The table below lists electron affinity and minimum direct gap for 13 films with (010) faces that contain oxygen. All values were calculated at the LDA level with VASP. The input structures were relaxed with PBEsol prior to this work.

```
crystal         crystal structure    film  electron affinity (eV)  minimum direct gap (eV)
ScAlCu2O4(010)               C2/m   7.6 Å                    2.72                    2.011
MgSnO2(010)                P2_1/m   3.5 Å                    3.33                    1.698
SnSiO4(010)                  Cmmm   9.7 Å                    5.99                    1.374
K2PdO2(010)                  Immm  10.5 Å                    2.21                    0.231
ZrHfO4(010)                    Pc  15.7 Å                    3.99                    3.625
SiGeO4(010)                  Cmmm  15.3 Å                    5.70                    2.328
TiO2(010)                    Pbca   4.6 Å                    5.10                    3.349
Si3GeO8(010)                 Immm   9.0 Å                    5.07                    2.995
Li2TaNbO6(010)               Amm2  13.1 Å                    4.67                    3.329
Cd2SnO4(010)                 Pbam  14.9 Å                    5.73                    0.523
PbSO3(010)                 P2_1/m  10.6 Å                    3.43                    3.021
GeSnO4(010)                  Cmmm  13.1 Å                    6.81                    1.017
HfSnO4(010)                  Cmmm  13.6 Å                    5.95                    1.801
```

In these data the minimum direct gap is not a useful indicator of the electron affinity. Of the crystals listed, GeSnO4(010) has the largest electron affinity, at 6.81 eV, and K2PdO2(010) the smallest, at 2.21 eV.